Band gaps for a set of crystals of space group R3

We report the band gaps of 12 crystals of space group R3. The values were obtained from HSE06@PBE calculations in GPAW. The calculations used structures that had previously been relaxed with PBEsol. Unlike the other columns, the mean atomic mass was not calculated but taken from the formula.

| crystal | mean atomic mass (u) | band gap (eV) |
|---|---|---|
| ZnCdSi2Se6 | 70.78 | 1.17 |
| In3SbO6 | 56.22 | 2.19 |
| NaHgAs3O6 | 49.49 | 2.79 |
| ZnCdGeSnO6 | 46.51 | 3.17 |
| Na2Li2Ta3NbO12 | 44.38 | 5.12 |
| ZnCdSi2S6 | 42.63 | 2.38 |
| Zn2GeSnO6 | 41.81 | 3.25 |
| Li2TaSbO6 | 41.26 | 4.99 |
| YAl2InO6 | 35.37 | 5.12 |
| ZnCdSi2O6 | 33.00 | 4.80 |
| Li2ZnCdF6 | 30.57 | 6.29 |
| LiNbO3 | 29.57 | 4.37 |

A larger band gap generally goes with a lower mean atomic mass, although not in every case. Na2Li2Ta3NbO12 and LiNbO3 run against this tendency. Na2Li2Ta3NbO12 has the larger band gap of the two (5.12 eV against 4.37 eV), yet its mean atomic mass is higher (44.38 u against 29.57 u). Li2ZnCdF6 shows the largest band gap, 6.29 eV. At the other end, ZnCdSi2Se6 has the smallest band gap, 1.17 eV. Moving one element down its group gives the series ZnCdSi2O6 4.80 eV, ZnCdSi2S6 2.38 eV, ZnCdSi2Se6 1.17 eV, and the band gap drops at every step.